This table holds calculated values of the distance to the site's neighbours and substitution energy for 15 selenium-doped crystals, obtained with PBEsol in Quantum ESPRESSO 7.5.

| crystal | crystal structure | defect | mean distance to neighbours (Å) | substitution energy (eV) |
|---|---|---|---|---|
| Sr2AsF | P4/mmm | Se-doped, −3% biaxial strain in the (001) plane, cell of 32 atoms | 3.23 | −0.749 |
| HgTe | zinc blende | Se-doped, cell of 32 atoms | 2.69 | −0.085 |
| CdS | zinc blende | Se-doped, cell of 32 atoms | 2.62 | 0.175 |
| MgZnCdTe3 | P6_3mc | Se-doped, cell of 36 atoms | 2.60 | −0.681 |
| Al4As3P | R3m | Se-doped, cell of 32 atoms | 2.55 | 0.490 |
| Ga6AsP5 | P3m1 | Se-doped, cell of 36 atoms | 2.53 | 0.703 |
| ScInN2 | P4/mmm | Se-doped, cell of 32 atoms | 2.53 | 2.424 |
| Ga4As3N | P-43m | Se-doped, cell of 32 atoms | 2.52 | −0.618 |
| KCu4S3 | P4/mmm | Se-doped, cell of 32 atoms | 2.52 | 0.239 |
| ZrTiCN | R3m | Se-doped, cell of 28 atoms | 2.47 | 3.517 |
| GaInN2 | R3m | Se-doped, cell of 28 atoms | 2.47 | 1.881 |
| TaNb2N3 | P-6m2 | Se-doped, cell of 24 atoms | 2.38 | 4.726 |
| TiN | rock salt | Se-doped, cell of 32 atoms | 2.36 | 5.232 |
| VTl3S4 | I-43m | Se-doped, cell of 32 atoms | 2.29 | 0.217 |
| B5As2P3 | Imm2 | Se-doped, cell of 30 atoms | 2.11 | 2.221 |

The substitution energy ranges from −0.749 eV for Se-doped Sr2AsF to 5.232 eV for Se-doped TiN. The distance to the site's neighbours and the substitution energy largely run against each other: a larger distance to the site's neighbours usually comes with a lower substitution energy. An exception is Se-doped ScInN2: its distance to the site's neighbours of 2.53 Å is larger than that of Se-doped VTl3S4 (2.29 Å), while its substitution energy of 2.424 eV is higher than that of Se-doped VTl3S4 (0.217 eV). The same happens for Se-doped Al4As3P and Se-doped Ga4As3N. Here Se-doped Al4As3P has the larger distance to the site's neighbours of the two, 2.55 Å against 2.52 Å for Se-doped Ga4As3N, and yet its substitution energy is higher, at 0.490 eV compared with −0.618 eV. Se-doped ScInN2 and Se-doped Ga4As3N have nearly the same distance to the site's neighbours, 2.53 Å and 2.52 Å, but their substitution energy differs clearly: 2.424 eV against −0.618 eV. The mean substitution energy is 2.860 eV among the 6 crystals that contain nitrogen and 0.281 eV among the others. The energies given are for neutral defects whose atoms are exchanged with the pure elements.